Listed here are 12 point defects in crystals that contain zirconium with their change in volume per atom and density of states near the Fermi level, all calculated with PBE using SIESTA 5.4.2.

\begin{tabular}{lrrrr}
\hline
crystal & crystal structure & defect & change in volume (\%) & DOS within 0.4 eV of the Fermi level (states/eV per atom) \\
\hline
ZrV2 & cubic Laves & 12.5\% Hf & -0.085 & 1.853 \\
ZrTi4N5 & Immm & 20\% O & 0.356 & 0.495 \\
LaZr3Si4 & Pm & 16.7\% Nb, −0.75\% biaxial strain in the (001) plane & -1.275 & 0.436 \\
ZrOs & CsCl type & 25\% Co & -1.171 & 0.423 \\
Zr2Hf2TiN5 & R-3m & 20\% B & 3.854 & 0.409 \\
Zr2AlN & P6\_3/mmc & 25\% Hf & -1.032 & 0.370 \\
ZrTaCN & R3m & 14.3\% Nb, +4.5\% biaxial strain in the (0001) plane & 0.029 & 0.339 \\
ZrAl3 & I4/mmm & 16.7\% Hg & 4.843 & 0.337 \\
ZrHfN2 & P-6m2 & 12.5\% P & 6.009 & 0.276 \\
Ba2ZrNbO6 & P4/mmm & 8.33\% Cl & 5.391 & 0.266 \\
ZrHf2C3 & P2/m & 8.33\% B & 0.839 & 0.179 \\
Zr2Hf3C5 & R-3m & 20\% P & 7.822 & 0.175 \\
\hline
\end{tabular}

On the whole, a higher density of states near the Fermi level goes with a smaller change in volume per atom. ZrTi4N5 with 20% O is an exception: its density of states near the Fermi level is higher than that of Zr2AlN with 25% Hf (0.495 states/eV per atom against 0.370 states/eV per atom), yet its change in volume per atom is larger (0.356 % against -1.032 %).